# Calculated effective electron mass, mean nearest-neighbour distance, formation energy and minimum direct gap of crystals of space group P-4m2

The effective electron mass, mean nearest-neighbour distance, formation energy and minimum direct gap reported here for 9 crystals of space group P-4m2 are calculated values. I obtained them with PBEsol, as implemented in VASP, and list them in the table.

| crystal | electron mass (mₑ) | mean nearest-neighbour distance (Å) | formation energy (eV/atom) | minimum direct gap (eV) |
|---|---|---|---|---|
| TiGeO4 | 0.36 | 1.853 | -2.30 | 2.05 |
| KTiCuN2 | 0.45 | 2.164 | -0.67 | 1.29 |
| CsZrCuN2 | 0.31 | 2.312 | -0.65 | 1.07 |
| Cs2K3AgTeO2 | 0.47 | 2.634 | -0.99 | 1.21 |
| CsLiSnN2 | 0.21 | 2.299 | -0.10 | 0.79 |
| ScTaO4 | 0.64 | 2.015 | -3.17 | 2.90 |
| HgPbS2 | 0.26 | 2.631 | -0.20 | 0.95 |
| Al3InAs2P2 | 0.35 | 2.434 | -0.42 | 1.22 |
| Hf2NiPtGe2 | 0.57 | 2.546 | -0.88 | 0.64 |

The calculated effective electron mass is smallest for CsLiSnN2, with 0.21 mₑ, and largest for ScTaO4, with 0.64 mₑ. I observe a general tendency for the effective electron mass to be smaller in crystals whose formation energy is higher, with some exceptions. An exception is Hf2NiPtGe2: its formation energy of -0.88 eV/atom is higher than that of TiGeO4 (-2.30 eV/atom), but its effective electron mass is larger, 0.57 mₑ compared with 0.36 mₑ.